### The band gaps of crystals that contain fluorine

For 9 crystals that contain fluorine I calculated the band gaps with AM05, using Elk, and the following table sets out the results. The crystal structures had been relaxed beforehand with a different method, PBE. The mean atomic mass is taken from the formula, so it is not a calculated result like the rest of the table.

```
crystal	structure	mean atomic mass (u)	band gap (eV)
LiF	rock salt	12.97	8.87
KMgF3	cubic perovskite	24.08	6.99
LuF3	P-3m1	57.99	6.93
NaF	rock salt	20.99	6.17
RbF	CsCl type	52.23	5.89
RbF	rock salt	52.23	5.60
CdF2	fluorite	50.14	2.84
Hg2AsF	P-6m2	123.78	0.00
AgF	rock salt	63.43	0.00
```

As a rough rule, the higher the mean atomic mass, the smaller the band gap, with some exceptions. Compare LuF3 and CdF2. The mean atomic mass is 57.99 u for LuF3 and 50.14 u for CdF2, the band gap 6.93 eV and 2.84 eV. Here the crystal with the higher mean atomic mass has the larger band gap, contrary to the trend.